**Computed maximum atomic spin moments for crystals of space group P4/mmm**

For 9 crystals of space group P4/mmm, the maximum atomic spin moments were calculated with PBE, using FLEUR MaX-R8.1, and are collected in the table. The calculations were performed on structures relaxed in advance with PBEsol. No calculation is involved in the mean atomic mass, which is fixed by the formula.

\begin{tabular}{lrr}
\hline
crystal & mean atomic mass (u) & max. spin moment of an atom (μB) \\
\hline
TaVFe2 & 85.9 & 0.193 \\
TiAl4Ag2Mo & 58.4 & 1.058 \\
CoRh & 80.9 & 1.387 \\
Sr2MnAlO6 & 35.3 & 2.038 \\
SrCaFe2O4 & 37.9 & 2.630 \\
Fe2CoPt & 91.4 & 2.640 \\
Mn3NiN & 47.5 & 3.014 \\
Mn3NiP & 50.9 & 3.736 \\
Mn3NiAs & 59.7 & 3.784 \\
\hline
\end{tabular}

At the top of the range in maximum atomic spin moment stands Mn3NiAs with 3.784 μB. At the bottom stands TaVFe2 with 0.193 μB. Across the table, the mean atomic mass shows no clear dependence on the maximum atomic spin moment. Averaged over the 3 crystals that contain nickel, the maximum atomic spin moment is 3.511 μB. The remaining crystals average 1.658 μB. The maximum atomic spin moment increases steadily down the group in the series Mn3NiN 3.014 μB, Mn3NiP 3.736 μB, Mn3NiAs 3.784 μB, in which only one element is varied. A similar maximum atomic spin moment, 2.630 μB for SrCaFe2O4 and 2.640 μB for Fe2CoPt, is accompanied by a clearly different mean atomic mass: 37.9 u and 91.4 u respectively.